**Crystals that contain cobalt, calculated mean nearest-neighbour distance and density of states near the Fermi level**

Calculations with PBE in CP2K 2026.2 gave the mean nearest-neighbour distance and density of states near the Fermi level shown here. The set covers 16 crystals that contain cobalt.

```
crystal             mean nearest-neighbour distance (Å)  DOS within 0.2 eV of the Fermi level (states/eV per atom)
CoPtSi4 (R-3m)                                     2.34                                                       0.20
CoSbS (Pmn2_1)                                     2.36                                                       0.22
ZrCoPt2Si4 (Pm)                                    2.40                                                       0.35
Co2PtGe6 (Immm)                                    2.49                                                       0.35
CoPtSi2 (P2_1)                                     2.37                                                       0.41
CoNi2RuGe4 (Pm)                                    2.39                                                       0.43
Al3CoNiPt (P4mm)                                   2.52                                                       0.49
HfCoNiSi2 (I-4m2)                                  2.38                                                       0.52
Ga2CoCu (Pmn2_1)                                   2.51                                                       0.52
HfCo (CsCl type)                                   2.74                                                       0.53
CoCuSn2 (Pmn2_1)                                   2.62                                                       0.56
TaAl4Co (R-3m)                                     2.51                                                       0.65
Nb3CoPd2Ge3 (Amm2)                                 2.52                                                       0.82
CoCuSn2 (P-6m2)                                    2.59                                                       0.82
CoPd (R-3m)                                        2.66                                                       1.15
CeFeCoGe2 (I-4m2)                                  2.51                                                       1.35
```

Top of the range in density of states near the Fermi level: CeFeCoGe2, 1.35 states/eV per atom. Bottom: CoPtSi4, 0.20 states/eV per atom. A larger mean nearest-neighbour distance usually goes with a higher density of states near the Fermi level in this table.

HfCo goes against this. Its mean nearest-neighbour distance is larger than that of CeFeCoGe2 (2.74 Å against 2.51 Å). Yet its density of states near the Fermi level is lower (0.53 states/eV per atom against 1.35 states/eV per atom). Co2PtGe6 and HfCoNiSi2 are another exception. Co2PtGe6 has the larger mean nearest-neighbour distance, 2.49 Å against 2.38 Å. Yet its density of states near the Fermi level is lower, 0.35 states/eV per atom against 0.52 states/eV per atom. Among the 5 crystals that contain platinum, the mean density of states near the Fermi level is 0.36 states/eV per atom. Among the others it is 0.69 states/eV per atom.